### Data on crystals of space group I-42m: volume per atom and elastic constant C44

The values in this table are calculated volume per atom and elastic constant C44 for 15 crystals of space group I-42m, obtained with PET-MAD-S 1.6 as implemented in UPET 0.3.1.

| crystal | volume per atom (Å³) | C44 (GPa) |
|---|---|---|
| Cu2HgSbS4 | 21.90 | 0.03 |
| TiAg4Se4 | 25.04 | 7.54 |
| TiCu2HgTe4 | 29.03 | 17.05 |
| ZrZnCu2Se4 | 23.02 | 18.07 |
| Hg4Te3Se | 34.06 | 19.55 |
| Li2CdSiS4 | 20.46 | 24.31 |
| GaCd2CuS4 | 21.82 | 30.42 |
| AlGaIn2Sb4 | 32.03 | 30.73 |
| Zn2AlAgSe4 | 23.64 | 31.19 |
| MgCu2GeSe4 | 22.70 | 32.23 |
| ScZn2CuS4 | 20.23 | 34.01 |
| Cu3AsS4 | 18.17 | 46.63 |
| Be2AlCuS4 | 16.37 | 64.89 |
| Si7Ge | 20.46 | 66.84 |
| Al2GaBN4 | 9.33 | 206.30 |

The largest volume per atom in the table belongs to Hg4Te3Se, at 34.06 Å³, and the smallest to Al2GaBN4, at 9.33 Å³. Across the table, the elastic constant C44 tends to be lower in crystals whose volume per atom is larger. Compare AlGaIn2Sb4 and Cu2HgSbS4: the volume per atom is 32.03 Å³ for AlGaIn2Sb4 and 21.90 Å³ for Cu2HgSbS4, while the elastic constant C44 is 30.73 GPa and 0.03 GPa. So the crystal with the larger volume per atom here has the higher elastic constant C44. The 3 crystals that contain mercury have a mean volume per atom of 28.33 Å³, the others one of 21.11 Å³.